### The density of states near the Fermi level and volume per atom of crystals that contain germanium

Below are calculated values of the density of states near the Fermi level and volume per atom for 12 crystals that contain germanium. The method is PBE+D3(BJ), and the program is VASP.

```
crystal,DOS within 0.2 eV of the Fermi level (states/eV per atom),volume per atom (Å³)
GeSeS (P-3m1),0.203,20.81
GeC7 (P-6m2),0.053,10.87
SiGeP2Cl2 (Pmm2),0.379,23.62
GeSnSe4 (P-3m1),0.182,23.70
LiAlGe (I4_1md),0.346,20.08
Si2GeC (P3m1),0.257,15.05
GePb2C (P6_3mc),0.376,25.47
Si3GeSnC3 (P3m1),0.153,13.89
Si2GeC (P6_3mc),0.217,15.12
SiGeSn (P3m1),0.039,26.02
GeSO (P4/nmm),0.537,13.52
MgGeI2O2 (Pmm2),0.369,20.74
```

For these crystals, the density of states near the Fermi level and the volume per atom appear unrelated.